Point defects in crystals that contain oxygen: maximum atomic spin moment and maximum gap near the Fermi level

Below are the maximum atomic spin moment and maximum gap near the Fermi level of 6 point defects in crystals that contain oxygen, all computed with r2SCAN+rVV10 using the unnamed code. All crystal structures had been relaxed with another method, PBE, before these runs.

```
crystal    crystal structure                                     defect  max. spin moment of an atom (μB)  max. gap near the Fermi level (eV)
HfZnFe2O6                 R3  O vacancy (site 2 of 2), cell of 39 atoms                               3.8                                0.93
MgNiO2                  C2/m           H interstitial, cell of 25 atoms                               1.7                                1.12
SrAg4PbO4                 C2                  N-doped, cell of 30 atoms                               0.5                                1.11
RbLuSO                   R3m               Lu vacancy, cell of 27 atoms                               0.3                                2.50
Mg2SnO4                 Imma                 Al-doped, cell of 28 atoms                               0.2                                3.21
HfO2                  P2_1/c                 Bi-doped, cell of 24 atoms                               0.1                                3.42
```

- Maximum atomic spin moment and maximum gap near the Fermi level mostly run opposite: a larger maximum atomic spin moment usually comes with a smaller maximum gap near the Fermi level.
- Not all crystals follow this. The H interstitial in MgNiO2 has a larger maximum atomic spin moment than N-doped SrAg4PbO4 (1.7 μB against 0.5 μB) but a larger maximum gap near the Fermi level (1.12 eV against 1.11 eV).
- Of all entries, Bi-doped HfO2 has the largest maximum gap near the Fermi level (3.42 eV) and the O vacancy in HfZnFe2O6 the smallest maximum gap near the Fermi level (0.93 eV).